For 12 films with (10-10) faces we calculated the mean nearest-neighbour distance, band gap, ionisation energy and surface energy with PBE, using the unnamed plane-wave code, and the results are collected in the following table.

```
crystal	crystal structure	film	mean nearest-neighbour distance (Å)	band gap (eV)	ionisation energy (eV)	surface energy (J/m²)
MgTe(10-10)	NiAs type	14.7 Å	2.946	1.267	5.66	0.403
HgTe(10-10)	P3_221	9.6 Å	2.734	0.733	4.83	0.291
AlAs(10-10)	wurtzite	13.9 Å	2.449	1.491	5.32	0.622
InN(10-10)	wurtzite	9.3 Å	2.117	0.360	5.13	1.173
ZnO(10-10)	wurtzite	5.7 Å	1.893	1.321	5.81	0.764
SiO2(10-10)	P3_121	15.9 Å	1.601	2.483	7.43	2.354
GaCuO2(10-10)	P6_3/mmc	10.5 Å	1.892	0.573	5.09	0.644
Ga6Sb3AsP2(10-10)	P31m	18.7 Å	2.469	0.185	4.42	0.324
GaAs(10-10)	wurtzite	10.5 Å	2.451	0.879	4.90	0.477
CdPbTe2(10-10)	R-3m	5.2 Å	2.906	0.649	4.64	0.204
Al6As5P(10-10)	P31m	6.0 Å	2.432	1.039	5.49	0.703
SnPb2Te2Se(10-10)	P-3m1	11.8 Å	3.015	0.400	4.42	0.312
```

The ionisation energy and the band gap mostly rise together here. Not every pair fits. InN(10-10) has an ionisation energy of 5.13 eV and HgTe(10-10) one of 4.83 eV, so the ionisation energy of InN(10-10) is higher, but the band gap of InN(10-10) is smaller: 0.360 eV, compared with 0.733 eV for HgTe(10-10). Likewise, MgTe(10-10) has a higher ionisation energy than AlAs(10-10) (5.66 eV and 5.32 eV, respectively), while its band gap is smaller (1.267 eV against 1.491 eV). The 3 crystals that contain oxygen have a mean band gap of 1.459 eV, the others one of 0.778 eV.